Comparison of minimum direct gap, electron affinity and ionisation energy across films that contain selenium

Each row gives the calculated minimum direct gap, electron affinity and ionisation energy for one of 6 films that contain selenium. The calculations used WC, run in PySCF. The crystal structures were relaxed beforehand with PBEsol.

```
crystal          crystal structure                     film  minimum direct gap (eV)  electron affinity (eV)  ionisation energy (eV)
GeSnTeSe(11-20)                R3m                    8.4 Å                     0.72                    4.05                     4.6
Hg3SeS2(110)                     –  12 Å, Se at the surface                     0.35                    4.91                     5.3
InAgSe2(100)                P4/nmm                    7.9 Å                     0.35                    4.47                     4.6
BaSe(001)                rock salt                   16.4 Å                     1.83                    2.47                     4.3
Pb5TeSe4(110)                 C2/m                    8.2 Å                     0.87                    3.77                     4.6
CsKSe(110)            half-Heusler                    8.5 Å                     1.65                    1.66                     3.2
```

No crystal in the table exceeds the ionisation energy of Hg3SeS2(110), which is 5.3 eV. None falls below that of CsKSe(110), which is 3.2 eV. A larger electron affinity generally goes with a higher ionisation energy.